Computed density and mean nearest-neighbour distance for a set of crystals that contain silver

In the table, 11 crystals that contain silver are listed together with their density and mean nearest-neighbour distance, obtained from PBEsol calculations performed in GPAW 26.7.0. Unlike the other columns, the mean atomic mass is obtained directly from the composition.

| crystal | structure | mean atomic mass (u) | density (g/cm³) | mean nearest-neighbour distance (Å) |
|---|---|---|---|---|
| AgPd2Ge | Heusler | 98.3 | 10.83 | 2.70 |
| LiAgPtH2 | C2/c | 62.4 | 9.68 | 1.80 |
| In5AgAu6 | P3m1 | 155.3 | 12.92 | 2.87 |
| AlAgAu | R3m | 110.6 | 11.11 | 2.67 |
| Li4Zn3GaAg8 | Pm-3m | 72.3 | 7.99 | 2.69 |
| AlCuAgPt | F-43m | 98.4 | 11.29 | 2.66 |
| CrAgSeS | R3m | 67.7 | 5.96 | 2.42 |
| AgSbSe2 | P4/mmm | 96.9 | 7.11 | 2.78 |
| In2Cu3Ag | Amm2 | 88.0 | 9.40 | 2.66 |
| AgBiSe2 | I4_1/amd | 118.7 | 8.24 | 2.83 |
| InAgSb2 | P-6m2 | 116.6 | 7.57 | 2.90 |

When the crystals are compared in pairs, the one with the higher mean atomic mass usually also has the larger mean nearest-neighbour distance. A counterexample is AlAgAu, whose mean atomic mass (110.6 u) is higher than that of AgSbSe2 (96.9 u) but whose mean nearest-neighbour distance (2.67 Å) is smaller than the value for AgSbSe2 (2.78 Å).